Static permittivity, refractive index and shear modulus of crystals that contain gallium

This table lists static permittivity, refractive index and shear modulus for 15 crystals that contain gallium, all calculated with PBEsol in VASP.

| crystal | structure | static relative permittivity | long-wavelength refractive index | shear modulus (GPa) |
|---|---|---|---|---|
| Li2Ga2TeSe3 | C2 | 9 | 2.5 | 15.87 |
| AlGa2Cu3O6 | C2/m | 10 | 2.4 | 68.09 |
| Al2GaB3N6 | Cm | 10 | 2.3 | 140.83 |
| Al2Ga3InN6 | P31m | 10 | 2.4 | 100.21 |
| AlGaB2N4 | Amm2 | 10 | 2.3 | 179.29 |
| AlGaB2N4 | Cm | 10 | 2.3 | 164.49 |
| AlGa2P3 | I-4m2 | 12 | 3.1 | 50.57 |
| AlGa2P3 | Imm2 | 12 | 3.1 | 50.42 |
| AlGa4AsP4 | Imm2 | 13 | 3.3 | 49.62 |
| Sc3GaN4 | P-43m | 13 | 2.6 | 45.61 |
| Sc2GaInO6 | R-3 | 14 | 2.1 | 66.94 |
| ScAl2GaO6 | P-3m1 | 15 | 2.0 | 103.19 |
| Ga2CdS4 | spinel | 15 | 2.8 | 26.82 |
| ScAlGa2O6 | R-3 | 17 | 2.0 | 100.01 |
| GaInS2 | Pmn2_1 | 17 | 3.2 | 25.54 |

The range of shear modulus runs from 15.87 GPa for Li2Ga2TeSe3 up to 179.29 GPa for AlGaB2N4 (Amm2). Shear modulus and refractive index mostly pull in opposite directions in this table. One exception is AlGa4AsP4 against Li2Ga2TeSe3: AlGa4AsP4 has the higher shear modulus (49.62 GPa versus 15.87 GPa), but its refractive index is higher, 3.3 versus 2.5. Compare AlGaB2N4 (Amm2) with ScAlGa2O6 as well: AlGaB2N4 (Amm2) has a higher shear modulus, 179.29 GPa against 100.01 GPa, and still its refractive index of 2.3 is higher than the 2.0 we get for ScAlGa2O6. If you split off the 3 crystals that contain boron, their average shear modulus is 161.54 GPa, compared with 58.57 GPa for the others.